Below are 14 crystals of space group R3m that contain sulfur. For each, the maximum zone-centre phonon frequency without LO shift, band gap, minimum optical phonon frequency and mean nearest-neighbour distance were calculated with r2SCAN, using VASP.

```
crystal     max. phonon at Γ, no LO shift (cm⁻¹)  band gap (eV)  min. optical phonon at Γ (cm⁻¹)  mean nearest-neighbour distance (Å)
PtGeTeS                                    221.4          0.000                               80                               2.6458
Cu3AsSe3S                                  294.4          0.000                               58                               2.3174
Hg2TeS                                     234.6          0.000                               16                               2.6373
MgHg3Se2S2                                 297.1          0.000                               18                               2.5798
InCdSbS                                    267.6          0.000                               37                               2.6285
CdHgSeS                                    256.4          0.167                               25                               2.5921
CdSnSeS                                    197.1          0.287                               51                               2.8304
CdHgS2                                     291.0          0.497                               28                               2.5549
InCdAsS                                    273.0          0.523                               42                               2.5735
GeSnTeS                                    213.5          0.554                               57                               2.7642
Au3AsS3                                    350.8          0.739                              -81                               2.2796
MnCdS2                                     305.1          1.065                               65                               2.4545
BeHgS2                                     589.0          1.204                               55                               2.2018
MgCdS2                                     340.4          2.419                               65                               2.4710
```

The mean nearest-neighbour distance spans a range from 2.2018 Å for BeHgS2 to 2.8304 Å for CdSnSeS. Crystals with a higher maximum zone-centre phonon frequency without LO shift tend to have a smaller mean nearest-neighbour distance. The rule is not strict. Compare MgHg3Se2S2 and CdHgS2. The maximum zone-centre phonon frequency without LO shift of MgHg3Se2S2 is higher, at 297.1 cm⁻¹ against 291.0 cm⁻¹. Yet its mean nearest-neighbour distance is larger: 2.5798 Å against 2.5549 Å. Negative values in this phonon table should be read as imaginary frequencies. Where such a frequency appears, the structure is not stable in the form given. Calculations of this kind do not show whether all of these crystals can be made. Some of them exist only on paper.